Crystals that contain scandium: minimum optical phonon frequency and maximum zone-centre phonon frequency without LO shift

This table holds calculated values of minimum optical phonon frequency and maximum zone-centre phonon frequency without LO shift for 14 crystals that contain scandium. The calculations used PBE and were run in Quantum ESPRESSO 7.5. Unlike the other columns, the mean atomic mass comes from the formula and not from the calculations.

| crystal | structure | mean atomic mass (u) | min. optical phonon at Γ (cm⁻¹) | max. phonon at Γ, no LO shift (cm⁻¹) |
|---|---|---|---|---|
| YScGaN3 | I4mm | 40.9 | -186 | 583.38 |
| LiScF4 | R-3m | 21.3 | -155 | 477.55 |
| Sc2Ti2O7 | Fd-3m | 27.1 | -150 | 796.97 |
| RbScF4 | P4/mbm | 34.4 | -57 | 570.78 |
| ScTlS2 | P6_3/mmc | 78.4 | 32 | 349.86 |
| Cs2ScAgCl6 | Fm-3m | 63.1 | 37 | 277.65 |
| Sc2CdS4 | I-4 | 47.2 | 68 | 339.64 |
| Li2ScBiS4 | C2/m | 49.5 | 72 | 306.04 |
| ScZnInO4 | R3m | 41.3 | 79 | 587.94 |
| MgSc2C2 | P-6m2 | 27.6 | 104 | 576.33 |
| Sc3GaN4 | P-6m2 | 32.6 | 116 | 627.56 |
| YSc2N3 | C2/m | 36.8 | 148 | 600.39 |
| ScAl3N4 | Pmm2 | 22.7 | 183 | 727.99 |
| ScNiSb | half-Heusler | 75.1 | 195 | 234.65 |

The maximum zone-centre phonon frequency without LO shift spans from 234.65 cm⁻¹ for ScNiSb to 796.97 cm⁻¹ for Sc2Ti2O7. The table shows a tendency for the maximum zone-centre phonon frequency without LO shift to drop as the mean atomic mass rises. An exception appears between YSc2N3 (mean atomic mass 36.8 u, maximum zone-centre phonon frequency without LO shift 600.39 cm⁻¹) and LiScF4 (mean atomic mass 21.3 u, maximum zone-centre phonon frequency without LO shift 477.55 cm⁻¹). The mean atomic mass is higher for YSc2N3, but its maximum zone-centre phonon frequency without LO shift is higher. The mean maximum zone-centre phonon frequency without LO shift is 331.85 cm⁻¹ for the 3 crystals that contain sulfur and 551.02 cm⁻¹ for the remaining ones.

A negative value in the phonon table marks an imaginary frequency. The structure with that frequency is not stable in this form.